# Films with (100) faces: work function, density of states near the Fermi level and mean nearest-neighbour distance

For 7 films with (100) faces, work function, density of states near the Fermi level and mean nearest-neighbour distance were computed. The method was PBEsol, and the program was VASP 6.6.1. The table shows the results.

| crystal | crystal structure | film | work function (eV) | DOS within 0.2 eV of the Fermi level (states/eV per atom) | mean nearest-neighbour distance (Å) |
|---|---|---|---|---|---|
| Si3GeC2(100) | I-4m2 | 8.1 Å | 4.562 | 0.190 | 1.9505 |
| Ti2V2CN(100) | C2/m | 3.4 Å | 3.547 | 1.200 | 1.9540 |
| Al2CoNi(100) | P2_1 | 9.1 Å | 4.620 | 0.601 | 2.3683 |
| PtSi(100) | Pnma | 11.2 Å | 5.053 | 0.277 | 2.3924 |
| AlCo3Ru2(100) | – | 9 Å, Al at the surface | 4.478 | 1.241 | 2.4354 |
| WMoSi4(100) | Cmmm | 6.8 Å | 4.321 | 0.633 | 2.5435 |
| Ba4Sr(100) | – | 11 Å, Ba at the surface | 2.359 | 1.363 | 4.1356 |

Where the density of states near the Fermi level is higher, the mean nearest-neighbour distance is mostly larger too. Ti2V2CN(100) does not follow this. Its density of states near the Fermi level is higher than that of PtSi(100), 1.200 states/eV per atom against 0.277 states/eV per atom. Yet its mean nearest-neighbour distance is smaller: 1.9540 Å against 2.3924 Å. Ba4Sr(100) has the largest mean nearest-neighbour distance in the table, 4.1356 Å. The smallest mean nearest-neighbour distance belongs to Si3GeC2(100), with 1.9505 Å.